Overview of gallium vacancies with calculated outward shift of the neighbours and maximum shift of a host atom

The table lists the outward shift of the neighbours and maximum shift of a host atom of 13 gallium vacancies, calculated with PBEsol in the unnamed plane-wave code.

```
crystal      crystal structure                                                                                defect  mean outward shift of neighbours (Å)  max. shift of a host atom (Å)
Mg2VGaP4                   I-4                                                          Ga vacancy, cell of 31 atoms                                 -0.67                           1.44
GaInS2                       –                                                   Ga vacancy, sheet, cell of 35 atoms                                 -0.55                           1.31
Ga3In2P3S3                Pmm2                                    Ga vacancy (next to 3 P and 1 S), cell of 32 atoms                                 -0.46                           1.38
GaIn3Sb3P                 Pmm2                                                          Ga vacancy, cell of 31 atoms                                 -0.40                           0.42
Ga2InSbAs2                Imm2                   Ga vacancy, −1% biaxial strain in the (001) plane, cell of 29 atoms                                 -0.34                           0.65
Al3Ga2Sb3P2                R3m                                            Ga vacancy (site 1 of 2), cell of 39 atoms                                 -0.31                           0.38
AlGa2SbP2                 Imm2  Ga vacancy (next to 4 P), −2.25% biaxial strain in the (001) plane, cell of 29 atoms                                 -0.23                           0.24
Ga2Ag2Te3S                  C2                                                          Ga vacancy, cell of 31 atoms                                 -0.23                           0.36
GaIn                 CsCl type                                                          Ga vacancy, cell of 31 atoms                                 -0.12                           0.12
Cr2GaC                P6_3/mmc                                                          Ga vacancy, cell of 31 atoms                                  0.01                           0.02
AlGaS3                     R3c                                                          Ga vacancy, cell of 39 atoms                                  0.02                           0.19
ScGaN2                    R-3m                                                          Ga vacancy, cell of 27 atoms                                  0.15                           0.15
Ga3AlN4                     Cm                                            Ga vacancy (site 2 of 3), cell of 31 atoms                                  0.19                           0.22
```

A larger maximum shift of a host atom tends to go with a smaller outward shift of the neighbours in this table. The Ga vacancy in Ga3AlN4 departs from this tendency: its maximum shift of a host atom is larger than that of the Ga vacancy in GaIn (0.22 Å against 0.12 Å), yet its outward shift of the neighbours is larger (0.19 Å against -0.12 Å). The Ga vacancy in ScGaN2 and the Ga vacancy in Cr2GaC also depart from the tendency: the Ga vacancy in ScGaN2 has the larger maximum shift of a host atom (0.15 Å against 0.02 Å), yet its outward shift of the neighbours is larger (0.15 Å against 0.01 Å). The Ga vacancy in Mg2VGaP4 has the largest maximum shift of a host atom in the table, at 1.44 Å, and the Ga vacancy in Cr2GaC the smallest, at 0.02 Å.